Calculation setup: rSCAN, code GPAW 26.7.0. The table gives Fermi velocity and density of states near the Fermi level for 10 crystals that contain nickel. Before these calculations, all crystal structures were relaxed with PBEsol. Mean atomic mass is fixed by composition and is listed for reference, not as a result.

```
crystal      structure  mean Fermi velocity (×10⁵ m/s)  DOS within 0.2 eV of the Fermi level (states/eV per atom)  mean atomic mass (u)
FeNi3       Cu3Au type                           3.942                                                      0.575                  58.0
Ti2Ni     antifluorite                           2.118                                                      1.590                  51.5
NiIrSiGe          P4mm                           5.174                                                      0.355                  87.9
Ni2TeSe          P-6m2                           4.511                                                      0.576                  81.0
NiPtSi    half-Heusler                           7.168                                                      0.569                  94.0
NiPdSiGe          P4mm                           6.931                                                      0.272                  66.5
NiCu              P3m1                           3.081                                                      0.955                  61.1
NiO        zinc blende                           2.083                                                      0.716                  37.3
NiSi2         fluorite                           6.678                                                      0.272                  38.3
TaGaNi2        Heusler                           3.960                                                      0.506                  92.0
```

There is an inverse tendency between Fermi velocity and density of states near the Fermi level. Where the Fermi velocity is higher, the density of states near the Fermi level is mostly lower. NiPtSi and NiIrSiGe do not fit the tendency. The Fermi velocity of NiPtSi is higher (7.168 ×10⁵ m/s against 5.174 ×10⁵ m/s), while its density of states near the Fermi level is higher (0.569 states/eV per atom against 0.355 states/eV per atom). Fermi velocity ranges from 2.083 ×10⁵ m/s for NiO to 7.168 ×10⁵ m/s for NiPtSi. Mean Fermi velocity: 6.488 ×10⁵ m/s for the 4 crystals that contain silicon, 3.283 ×10⁵ m/s for the remaining ones.